**Results for crystals of space group P-4m2: minimum direct gap, estimated Vickers hardness and lattice parameter a**

This table collects minimum direct gap, estimated Vickers hardness and lattice parameter a for 13 crystals of space group P-4m2, all obtained from r2SCAN calculations in the unnamed plane-wave code.

```
crystal,minimum direct gap (eV),estimated Vickers hardness (GPa),a (Å)
Al2GaInSb4,0.857,4.52,4.4226
AlGa3Sb4,0.693,5.16,4.3496
Al2SbAs,1.079,5.72,4.1906
Ga2SbAs,0.259,6.00,4.1751
AlInAs2,1.194,5.41,4.1586
GaInAs2,0.299,5.46,4.1534
Ga3AlAs4,1.288,7.10,4.0130
GaInP2,1.359,6.57,4.0031
SiGe3,0.888,9.00,3.9675
Al2AsP,1.818,7.29,3.9436
Ga2AsP,1.568,7.94,3.9297
Si3Ge,0.848,10.00,3.8849
AlGa3P4,1.914,8.48,3.8626
```

Of all entries, Si3Ge has the highest estimated Vickers hardness (10.00 GPa). The lowest belongs to Al2GaInSb4 (4.52 GPa). Sorting by lattice parameter a shows a tendency: a larger lattice parameter a is usually paired with a lower estimated Vickers hardness. One exception is Al2SbAs against AlInAs2: Al2SbAs has the larger lattice parameter a (4.1906 Å against 4.1586 Å), yet its estimated Vickers hardness is higher (5.72 GPa against 5.41 GPa). For the 4 crystals that contain antimony, the mean estimated Vickers hardness is 5.35 GPa, compared with 7.47 GPa for the others.